**Formation energy and mean nearest-neighbour distance of crystals with the antifluorite structure**

For each of 11 crystals with the antifluorite structure, the formation energy and mean nearest-neighbour distance were calculated using SevenNet-l3i5 as implemented in SevenNet 0.13.0, and the results are collected in the following table.

| crystal | formation energy (eV/atom) | mean nearest-neighbour distance (Å) |
|---|---|---|
| Al2W | 0.79 | 2.6363 |
| Ta2Ni | 0.16 | 2.5547 |
| Cu2Ge | 0.14 | 2.4646 |
| Ti2Ni | -0.07 | 2.5237 |
| Mg2Si | -0.10 | 2.7542 |
| Al2Cu | -0.20 | 2.5076 |
| Sr2Si | -0.33 | 3.3299 |
| Ca2Si | -0.43 | 3.1050 |
| Na2Te | -0.95 | 3.1834 |
| Na2Se | -1.08 | 2.9642 |
| Li2O | -1.82 | 2.0148 |

Sr2Si shows the largest mean nearest-neighbour distance of all entries, 3.3299 Å. At the other end of the range lies Li2O, with 2.0148 Å. We find no consistent trend linking the formation energy to the mean nearest-neighbour distance among the entries listed. The mean nearest-neighbour distance rises steadily on going down the group in the series Mg2Si 2.7542 Å, Ca2Si 3.1050 Å, Sr2Si 3.3299 Å.